# Computed minimum direct gap, elastic constant C11 and density in crystals that contain aluminium

Each of the 13 crystals that contain aluminium below was calculated with PBE in GPAW 26.7.0, and the table gives the resulting minimum direct gap, elastic constant C11 and density.

| crystal | minimum direct gap (eV) | C11 (GPa) | density (g/cm³) |
|---|---|---|---|
| Cs2AlAgBr6 (Fm-3m) | 1.18 | 26.0 | 4.46 |
| AlCuSe2 (I-42d) | 0.85 | 89.2 | 4.62 |
| AlInAs2 (P3m1) | 0.39 | 101.6 | 4.60 |
| Al2InSbAs2 (I-4m2) | 0.54 | 102.0 | 4.42 |
| Al3Sb2As (I-4m2) | 0.91 | 103.3 | 3.98 |
| AlAs (zinc blende) | 1.75 | 104.0 | 3.59 |
| Al5AuS8 (F-43m) | 1.13 | 112.9 | 3.70 |
| Al3SbAs2 (I-4m2) | 1.10 | 114.3 | 3.81 |
| Al2CS (R3m) | 1.82 | 217.5 | 2.58 |
| AlIn3N4 (P3m1) | 0.19 | 219.4 | 6.07 |
| AlAgO2 (R-3m) | 2.95 | 279.2 | 6.06 |
| TaMnAlCo (F-43m) | 0.15 | 374.4 | 10.15 |
| AlN (rock salt) | 5.31 | 428.4 | 4.01 |

The minimum direct gaps do not follow the elastic constants C11 in any clear way in these data. Of the crystals in the table, AlN has the highest elastic constant C11, 428.4 GPa, and Cs2AlAgBr6 the lowest, 26.0 GPa. Measured volumes are usually a little smaller than those from PBE, so the calculated densities are a little low.